The calculations cover 19 point defects in crystals that contain tin. They were run with PBE in the unnamed code. The table collects the resulting maximum gap near the Fermi level, outward shift of the neighbours and maximum shift of a host atom.

```
crystal        crystal structure                                                                        defect  max. gap near the Fermi level (eV)  mean outward shift of neighbours (Å)  max. shift of a host atom (Å)
ZnCdGeSnO6                    R3                                                  Ge vacancy, cell of 39 atoms                                0.94                                 0.544                           0.94
Si3SnO8                     Immm                             Sn-on-Si antisite (4-fold site), cell of 36 atoms                                3.14                                 0.217                           0.23
ZrHf2Si4SnO16               Immm                             Hf-on-Si antisite (site 2 of 2), cell of 24 atoms                                2.57                                 0.203                           0.36
Sn2SeS3                        –                                    Sn-on-Se antisite, sheet, cell of 36 atoms                                0.56                                 0.155                           0.72
SnSeS                          –                                            S vacancy, sheet, cell of 35 atoms                                0.33                                 0.150                           0.55
Ge5SnN8                       Pm                             Sn-on-Ge antisite (site 2 of 5), cell of 28 atoms                                1.30                                 0.138                           0.24
PtSn2Se3S3                     –                             Se vacancy (site 1 of 3), sheet, cell of 26 atoms                                0.52                                 0.110                           0.59
Zn2SnO4                   spinel                                                   O vacancy, cell of 27 atoms                                0.59                                 0.061                           0.20
SiGe3Sn2N8                  R-3m                     N vacancy (next to 2 Ge, 1 Si and 1 Sn), cell of 27 atoms                                1.46                                 0.020                           0.24
SnO2                    P4_2/mnm                                                   O vacancy, cell of 23 atoms                                0.93                                -0.044                           0.07
Sr2TiSnO6                   I4/m                                     O vacancy (4-fold site), cell of 29 atoms                                1.67                                -0.046                           0.38
Si4SnC5                    I-4m2                                     C vacancy (site 3 of 3), cell of 49 atoms                                0.63                                -0.065                           0.21
Si3Ge2SnN8                    Pm                             Si-on-Ge antisite (site 1 of 2), cell of 42 atoms                                2.38                                -0.096                           0.17
ZnSnP2                     P-4m2                                           Zn-on-Sn antisite, cell of 32 atoms                                0.42                                -0.141                           0.14
Rb2SnO2               P2_12_12_1                                     O vacancy (4-fold site), cell of 39 atoms                                1.16                                -0.160                           0.26
Si3Sn                      P-4m2  Si-on-Sn antisite, +1.6% biaxial strain in the (001) plane, cell of 32 atoms                                0.40                                -0.180                           0.18
SnPS3                         Pc                                     S vacancy (site 1 of 6), cell of 39 atoms                                2.00                                -0.223                           1.11
Cs2SnCl6                   Fm-3m                                                  Sn vacancy, cell of 35 atoms                                0.92                                -0.377                           1.95
SnS2                       I-42d                                                  Sn vacancy, cell of 29 atoms                                1.41                                -0.769                           1.15
```

The maximum shift of a host atom is largest for the Sn vacancy in Cs2SnCl6 (1.95 Å). It is smallest for the O vacancy in SnO2 (0.07 Å). The maximum gap near the Fermi level and the maximum shift of a host atom show no clear relation in this table.